**Computed maximum gap near the Fermi level, change in volume per atom and distance to the site's neighbours for a set of point defects in crystals that contain arsenic**

The 6 point defects in crystals that contain arsenic below are listed with their maximum gap near the Fermi level, change in volume per atom and distance to the site's neighbours, computed by PBEsol in Quantum ESPRESSO 7.5.

| crystal | crystal structure | defect | max. gap near the Fermi level (eV) | change in volume (%) | mean distance to neighbours (Å) |
|---|---|---|---|---|---|
| Al2AsP | P3m1 | N-doped, cell of 48 atoms | 0.515 | -2.6 | 2.0423 |
| AlInAs2 | P-4m2 | Zn-doped, cell of 32 atoms | 0.702 | -1.5 | 2.4477 |
| Al4As3P | R3m | Se-doped, cell of 32 atoms | 0.929 | 0.5 | 2.5473 |
| Mg2AsCl | P3m1 | Se-doped, −1.2% biaxial strain in the (0001) plane, cell of 36 atoms | 1.098 | 1.1 | 2.5071 |
| ZnAlAsSe | R3m | Br-doped, cell of 28 atoms | 1.263 | 1.0 | 2.7045 |
| Al3GaAs2P2 | Cm | Cd-doped, cell of 32 atoms | 1.340 | 1.1 | 2.5325 |

Crystals with a larger maximum gap near the Fermi level tend to have a larger change in volume per atom. The trend does not hold for Br-doped ZnAlAsSe relative to Se-doped Mg2AsCl: maximum gap near the Fermi level 1.263 eV against 1.098 eV, change in volume per atom 1.0 % against 1.1 %. The crystal with the larger maximum gap near the Fermi level thus has the smaller change in volume per atom. Of the crystals listed, Cd-doped Al3GaAs2P2 has the largest maximum gap near the Fermi level (1.340 eV) and N-doped Al2AsP the smallest (0.515 eV).